Here are calculated density, density of states near the Fermi level and mean nearest-neighbour distance for 13 crystals that contain zirconium. The calculations were done with BEEF-vdW in VASP 6.6.1.

```
crystal,structure,density (g/cm³),DOS within 0.2 eV of the Fermi level (states/eV per atom),mean nearest-neighbour distance (Å)
Zr2N,CdI2 type,6.6,1.0,2.289
Zr2Hf2O,P4/mmm,9.9,0.7,2.448
Zr3N,P6_322,6.5,0.7,2.272
BaNaZr2O6,P4/mmm,4.9,0.6,2.277
ZrTa3Si2,Fmm2,11.3,0.6,2.642
ZrTaVN3,P-6,9.0,0.4,2.125
ZrTaAlC,P6_3mc,8.2,0.3,2.390
ZrNiSi2,Pmn2_1,5.9,0.3,2.466
Zr3CN2,Immm,6.9,0.3,2.310
Zr3Te5Se,R3,5.8,0.3,2.827
Zr4C3N,Pm-3m,6.7,0.2,2.343
ZrHf2C3,I4/mmm,10.5,0.1,2.322
ZrSe,WC type,6.9,0.1,2.763
```

The highest density in the table belongs to ZrTa3Si2 (11.3 g/cm³), the lowest to BaNaZr2O6 (4.9 g/cm³). I looked for a link between density of states near the Fermi level and density here and did not find a clear one. The 3 crystals that contain tantalum have a mean density of 9.5 g/cm³. The others average 7.1 g/cm³.